The table below gives the mean nearest-neighbour distance and surface energy of 8 films with (110) faces, calculated with PET-OMat-S in UPET.

| crystal | crystal structure | film | mean nearest-neighbour distance (Å) | surface energy (J/m²) |
|---|---|---|---|---|
| SiN2(110) | Pa-3 | 4.7 Å | 1.576 | 4.189 |
| SiO2(110) | I-42d | 5.3 Å | 1.636 | 1.248 |
| Ni(110) | fcc | 8.7 Å | 2.409 | 2.453 |
| Si(110) | I4_1/amd | 11.9 Å | 2.457 | 1.080 |
| ScTaGa2As2(110) | F222 | 6.6 Å | 2.608 | 0.923 |
| In2Ir(110) | antifluorite | 4.5 Å | 2.678 | 0.908 |
| NaCl(110) | rock salt | 5.9 Å | 2.785 | 0.332 |
| LiPb(110) | CsCl type | 12.6 Å | 3.071 | 0.435 |

Among these crystals, SiN2(110) has the highest surface energy (4.189 J/m²) and NaCl(110) the lowest (0.332 J/m²). On the whole, the surface energy and the mean nearest-neighbour distance move in opposite directions: a higher surface energy mostly goes with a smaller mean nearest-neighbour distance. One exception is Ni(110). Its surface energy of 2.453 J/m² is higher than the 1.248 J/m² of SiO2(110), but its mean nearest-neighbour distance, 2.409 Å, is larger than that of SiO2(110), 1.636 Å. The 3 crystals that contain silicon have a mean surface energy of 2.172 J/m², while the others have a mean of 1.010 J/m².